Crystals that contain tellurium compared by density and mean nearest-neighbour distance

Calculated values of density and mean nearest-neighbour distance for 6 crystals that contain tellurium follow. All runs used RPBE in ABINIT.

| crystal | density (g/cm³) | mean nearest-neighbour distance (Å) |
|---|---|---|
| RhTe2 (CdI2 type) | 7.571 | 2.694 |
| Zn3CdTe2Se2 (P-4m2) | 5.147 | 2.632 |
| BaTe (rock salt) | 4.750 | 3.591 |
| Li2Te (antifluorite) | 3.266 | 2.859 |
| Zn3CdTe2S2 (P-4m2) | 4.825 | 2.559 |
| YbTe (rock salt) | 7.642 | 3.197 |

No clear trend links mean nearest-neighbour distance and density across these crystals. YbTe has the highest density in the table (7.642 g/cm³), and Li2Te has the lowest (3.266 g/cm³).